Change in volume per atom and distance to the site's neighbours of point defects in crystals that contain nitrogen

All values below are calculated results, not measurements: change in volume per atom and distance to the site's neighbours of 7 point defects in crystals that contain nitrogen, obtained with r2SCAN using VASP.

| crystal | crystal structure | defect | change in volume (%) | mean distance to neighbours (Å) |
|---|---|---|---|---|
| Sc3InN2 | P6_3/mmc | As-doped, cell of 36 atoms | 3.71 | 2.52 |
| Sc3InN4 | P2/c | 16.7% Ca | 3.15 | 2.37 |
| YScN2 | C2/m | 8.33% C | 1.03 | 2.39 |
| InN | wurtzite | Re-doped, cell of 48 atoms | 0.40 | 1.94 |
| MoN | P6_3/mmc | 6.25% Zn | 0.11 | 2.25 |
| Hf4N3 | R3m | 16.7% H | -0.04 | 2.26 |
| NaCNO | R3m | 25% Mg | -7.09 | 2.16 |

Crystals with a larger distance to the site's neighbours tend to have a larger change in volume per atom as well, though not without exceptions. Compare Hf4N3 with 16.7% H with Re-doped InN: distance to the site's neighbours 2.26 Å against 1.94 Å, so Hf4N3 with 16.7% H has the larger distance to the site's neighbours. Its change in volume per atom, -0.04 %, is still smaller than the 0.40 % of Re-doped InN. Of all entries, As-doped Sc3InN2 has the largest distance to the site's neighbours, at 2.52 Å. Re-doped InN has the smallest, at 1.94 Å.